Point defects in crystals that contain tin, with calculated distance to the site's neighbours and change in volume per atom

The distance to the site's neighbours and change in volume per atom listed here for 10 point defects in crystals that contain tin are calculated values. We obtained them with rVV10 in the unnamed code.

| crystal | crystal structure | defect | mean distance to neighbours (Å) | change in volume (%) |
|---|---|---|---|---|
| SnPbTeSe2 | R3m | Br-doped, cell of 35 atoms | 3.2343 | 0.048 |
| SnSb4Se7 | P-3m1 | Br-doped, cell of 48 atoms | 3.1668 | 1.180 |
| Ge2Sn2Se3S | Pm | 25% Tl | 3.0720 | 0.614 |
| Sn4Se7S | P3m1 | Sb-doped, cell of 36 atoms | 3.0034 | 0.160 |
| SnSe2 | CdI2 type | 11.1% Hf | 2.7330 | -0.012 |
| ZrSnSe2S2 | P3m1 | V-doped, cell of 24 atoms | 2.5077 | -1.829 |
| SiSnS4 | P-4m2 | As-doped, cell of 24 atoms | 2.4242 | 1.048 |
| Sn3F8 | P2_1/c | In-doped, cell of 44 atoms | 2.1256 | -1.342 |
| CuSnO2 | P4mm | Li-doped, cell of 32 atoms | 2.0559 | -2.168 |
| CuSn3O4 | P4mm | Ga-doped, cell of 32 atoms | 1.9530 | 3.069 |

Ga-doped CuSn3O4 has the largest change in volume per atom in the table, at 3.069 %. The smallest change in volume per atom belongs to Li-doped CuSnO2, at -2.168 %. Knowing the distance to the site's neighbours of a crystal in this table tells you little about its change in volume per atom.